## Results for crystals of three elements: effective electron mass and volume per atom

The effective electron mass and volume per atom of 10 crystals of three elements were computed with GPAW 26.7.0, using WC, and are shown in the following table.

```
crystal                    electron mass (mₑ)  volume per atom (Å³)
Al3P2N (I-4m2)                            0.2                  16.5
KNbO3 (cubic perovskite)                  0.4                  12.6
LiInO2 (I4_1/amd)                         0.3                  10.9
SrBrF (P4/nmm)                            0.5                  21.2
Sc3C2F (P-3m1)                            0.3                  12.8
SnSiO4 (Cmmm)                             0.3                  10.0
Al3As2P (P3m1)                            0.3                  22.1
CaZrO3 (cubic perovskite)                 0.5                  13.7
CaCo2O4 (spinel)                          1.4                  10.6
AlB2N3 (Imm2)                             0.4                   7.3
```

No crystal in the table exceeds the volume per atom of Al3As2P, which is 22.1 Å³, and none falls below that of AlB2N3, which is 7.3 Å³. In this table, the effective electron mass and the volume per atom show no clear relation. Averaged over the 5 crystals that contain oxygen, the volume per atom is 11.6 Å³. The remaining crystals give a mean of 16.0 Å³.